## Computed band gaps in crystals that contain hydrogen

Here we consider 12 crystals that contain hydrogen and report their band gaps, which were calculated at the r2SCAN+rVV10 level with VASP 6.6.1. The structures used here had previously been relaxed with r2SCAN+D3(BJ). Note that the mean atomic mass is determined by the composition, not by the calculations.

| crystal | band gap (eV) | mean atomic mass (u) |
|---|---|---|
| H2C9S2N2Cl2 (P-1) | 1.29 | 16 |
| H3C8N2O2 (P2_1) | 1.47 | 11 |
| H5SeC9ClO (P-1) | 1.28 | 14 |
| TeH2O4 (P2_12_12_1) | 2.27 | 28 |
| Te6H2C7 (P-1) | 0.34 | 57 |
| H2Se6C7 (P-1) | 0.94 | 37 |
| NiH12C12N2Cl4 (P-1) | 0.75 | 12 |
| H2C7S6 (P-1) | 1.19 | 19 |
| H13C14S2N2 (P-1) | 0.90 | 9 |
| ZnCdH4O4 (P2/m) | 2.50 | 25 |
| H10C14SNO (P2_1/c) | 1.30 | 9 |
| H2SeO4 (P2_12_12_1) | 4.20 | 21 |

Knowing the mean atomic mass of a crystal in this set says little about its band gap.